## Table of effective hole mass, effective electron mass and minimum direct gap for crystals that contain iodine

The table lists effective hole mass, effective electron mass and minimum direct gap for 14 crystals that contain iodine, calculated with r2SCAN in VASP. The geometries come from an earlier PBEsol relaxation. The column of mean atomic mass needs no calculation, since the formula fixes it.

```
crystal      structure  mean atomic mass (u)  hole mass (mₑ)  electron mass (mₑ)  minimum direct gap (eV)
Cd2PI              R3m                  95.7            0.18               0.112                     0.46
Cs2Ge2I3Cl3      P-4m2                  89.8            0.05               0.116                     0.51
Cs2Sn2I3Cl3      P-4m2                  99.0            0.04               0.119                     0.43
MgGaSe2I          P2/m                  75.8            0.41               0.169                     1.12
RbPbI2Br        P4/mmm                 125.3            0.14               0.171                     1.57
MgInSe2I          P2/m                  84.8            0.47               0.172                     1.28
Rb2LuAgI6        Fm-3m                 121.5            0.50               0.257                     2.88
K2LuAgI6         Fm-3m                 112.2            0.49               0.267                     2.87
Y2HSe2I           Pmm2                  77.3            1.26               0.373                     0.68
NaInPI             R3m                  73.9            0.35               0.377                     1.70
Cs2Pb2I3Cl3      P-4m2                 116.7            0.18               0.383                     1.88
Cs2IF           P4/mbm                 102.9            0.78               0.389                     3.80
SrBiIO2           Cmcm                  91.1            1.66               0.565                     3.76
IClO               R-3                  59.4            1.17               0.678                     1.73
```

Broadly, a crystal with a larger effective electron mass also has a larger minimum direct gap. Compared with RbPbI2Br, Y2HSe2I has a larger effective electron mass (0.373 mₑ, 0.171 mₑ) and still a smaller minimum direct gap (0.68 eV, 1.57 eV). NaInPI is another exception: its effective electron mass is larger than that of Rb2LuAgI6 (0.377 mₑ against 0.257 mₑ), yet its minimum direct gap is smaller (1.70 eV against 2.88 eV). With almost equal effective electron masses of 0.383 mₑ and 0.389 mₑ, Cs2Pb2I3Cl3 and Cs2IF still differ clearly in minimum direct gap: 1.88 eV against 3.80 eV. Down the group, the effective electron mass rises at each step: Cs2Ge2I3Cl3 0.116 mₑ, Cs2Sn2I3Cl3 0.119 mₑ, Cs2Pb2I3Cl3 0.383 mₑ.